Point defects in crystals that contain aluminium: maximum shift of a host atom, outward shift of the neighbours and maximum gap near the Fermi level

Below you will find 11 point defects in crystals that contain aluminium, each with its maximum shift of a host atom, outward shift of the neighbours and maximum gap near the Fermi level. These numbers were calculated, not measured: the method is PBE, and the program is Quantum ESPRESSO.

| crystal | crystal structure | defect | max. shift of a host atom (Å) | mean outward shift of neighbours (Å) | max. gap near the Fermi level (eV) |
|---|---|---|---|---|---|
| Ga3AlN4 | P-43m | Ga-on-Al antisite, cell of 32 atoms | 0.05 | 0.05 | 2.029 |
| Al2GaAs2P | P3m1 | P-on-As antisite (next to 4 Al), cell of 24 atoms | 0.07 | -0.06 | 1.267 |
| Al5GaIn2N8 | P3m1 | N vacancy (site 7 of 8), cell of 47 atoms | 0.08 | 0.03 | 1.061 |
| ScAlGa2N4 | P3m1 | Ga-on-Sc antisite, cell of 32 atoms | 0.10 | -0.08 | 2.214 |
| AlIn5P6 | P-4m2 | Al-on-In antisite (site 3 of 3), cell of 24 atoms | 0.16 | -0.15 | 0.846 |
| Al2Ga3P5 | R3m | Ga vacancy (site 1 of 3), cell of 29 atoms | 0.17 | -0.15 | 1.137 |
| Al2O3 | C2/m | O vacancy (site 3 of 3), cell of 29 atoms | 0.20 | -0.03 | 3.376 |
| AlGa2InO6 | Cm | Ga vacancy (site 2 of 2), cell of 29 atoms | 0.24 | 0.07 | 1.683 |
| AlInO3 | R32 | O vacancy (4-fold site), cell of 39 atoms | 0.37 | -0.09 | 2.074 |
| Al2AsP | Pm | P vacancy (site 1 of 3), cell of 23 atoms | 0.38 | -0.14 | 0.373 |
| ScAlBi2O6 | R3 | O vacancy (next to 1 Al), cell of 29 atoms | 0.39 | 0.21 | 1.106 |

If you compare the outward shift of the neighbours with the maximum gap near the Fermi level, no clear pattern shows up in this table. On average, the outward shift of the neighbours is -0.12 Å for the 4 crystals that contain phosphorus and 0.02 Å for the remaining ones.